# Table of volume per atom and band gap for crystals that contain cadmium

The table below covers 10 crystals that contain cadmium. Its columns give the volume per atom and band gap. None of these values was measured. They come from r2SCAN calculations in GPAW. Mean atomic mass comes straight from the chemical formula, not from the calculations.

```
crystal                    volume per atom (Å³)  band gap (eV)  mean atomic mass (u)
Li2LaCd (Heusler)                        23.339            0.0                 66.30
Cd3SnTe4 (P4/mmm)                        28.849            0.0                120.79
CdCu2 (I4_1/amd)                         14.420            0.0                 79.83
Li2InCd (F-43m)                          18.918            0.0                 60.28
ZnCd3Te3S (R3m)                          30.624            1.1                102.18
ZnBeCdTe3 (P3m1)                         28.526            1.7                 94.93
SrCd2As2 (P-3m1)                         25.830            0.7                 92.46
MgCdPb2O4 (P4mm)                         16.540            1.4                 76.89
CdTiO3 (cubic perovskite)                11.411            0.6                 41.65
MgCdAg2 (Heusler)                        18.296            0.0                 88.11
```

The volume per atom spans a range from 11.411 Å³ for CdTiO3 to 30.624 Å³ for ZnCd3Te3S. In most cases a larger volume per atom goes with a higher mean atomic mass. The tendency does not always hold. For Li2InCd the volume per atom is 18.918 Å³, for CdCu2 it is 14.420 Å³. The mean atomic mass of Li2InCd is 60.28 u, which is lower than the 79.83 u of CdCu2. Compare Li2LaCd with MgCdAg2 as well. For Li2LaCd, the volume per atom is larger: 23.339 Å³ against 18.296 Å³. The mean atomic mass of Li2LaCd is lower all the same, with 66.30 u against 88.11 u.